# Net spin moment per atom and formation energy across a set of crystals of four elements

The table gives calculated values of the net spin moment per atom and formation energy for 8 crystals of four elements. The calculations were done in VASP 6.6.1 with PBE+D3(BJ).

```
crystal             net moment per atom (μB)  formation energy (eV/atom)
TiIn2Bi2As (P-6m2)                     0.181                        0.20
ReWTeSe3 (Imm2)                        0.087                       -0.19
VBiP2Br2 (Pm)                          0.035                       -0.25
VGaAs2I2 (Cm)                          0.129                       -0.26
VGaSe2S2 (Pm)                          0.047                       -0.55
NbVSe2S2 (P-6m2)                       0.147                       -0.87
V2Mo2SeS7 (Pm)                         0.121                       -0.96
ZrHfV2S8 (C2/m)                        0.167                       -1.25
```

Comparing the net spin moment per atom with the formation energy does not show a clear pattern in this table. For the crystals that contain sulfur, 4 in total, the mean formation energy is -0.91 eV/atom. For the rest it is -0.12 eV/atom. Among these crystals, the formation energy is highest for TiIn2Bi2As (0.20 eV/atom) and lowest for ZrHfV2S8 (-1.25 eV/atom).